### Crystals of space group Imm2: volume per atom, Debye temperature, Poisson's ratio and longitudinal speed of sound

Each row holds one of 17 crystals of space group Imm2, together with its volume per atom, Debye temperature, Poisson's ratio and longitudinal speed of sound. The values come from PET-MAD-S 1.6 calculations run in UPET 0.3.1.

```
crystal      volume per atom (Å³)  elastic Debye temperature (K)  Poisson's ratio  longitudinal speed of sound (km/s)
CdHg4Se4S                   28.86                          146.7           0.3753                                3.00
In2BAsN2                    14.81                          363.7           0.3334                                5.35
GeSn5Pb4                    36.56                          155.7           0.3148                                2.98
In5SbAs2P2                  28.49                          239.3           0.3027                                4.13
TaNbSb2                     21.39                          278.4           0.3025                                4.37
In5Sb2As3                   30.87                          213.3           0.3013                                3.77
Zn5SeS4                     20.18                          336.8           0.2993                                5.15
Zn5Te2Se3                   24.93                          254.7           0.2829                                4.07
Ti2NbCN2                    10.24                          741.3           0.2626                                8.57
Al2GaSb2P                   26.05                          312.7           0.2573                                4.90
Nb2GeSe                     17.66                          422.6           0.2560                                5.81
TaNbAs2                     17.47                          383.7           0.2540                                5.24
Al5As4P                     22.43                          406.1           0.2530                                6.02
Al2Ga3As3N2                 17.37                          437.1           0.2481                                5.92
Ga5SbAs2P2                  22.85                          337.6           0.2360                                4.94
HfTi2CN2                    10.55                          663.1           0.2303                                7.45
ZrHf3NbC3N2                 12.05                          553.3           0.2144                                6.39
```

Across the table, a lower Debye temperature is mostly found in crystals whose volume per atom is larger. Against this tendency, Nb2GeSe has a larger volume per atom than In2BAsN2 (17.66 Å³ against 14.81 Å³) but a higher Debye temperature (422.6 K against 363.7 K).

For the crystals that contain carbon, 3 in number, the mean volume per atom is 10.95 Å³. The rest come to 23.57 Å³. At the top end of the volume per atom range stands GeSn5Pb4 with 36.56 Å³. The bottom end is Ti2NbCN2 with 10.24 Å³.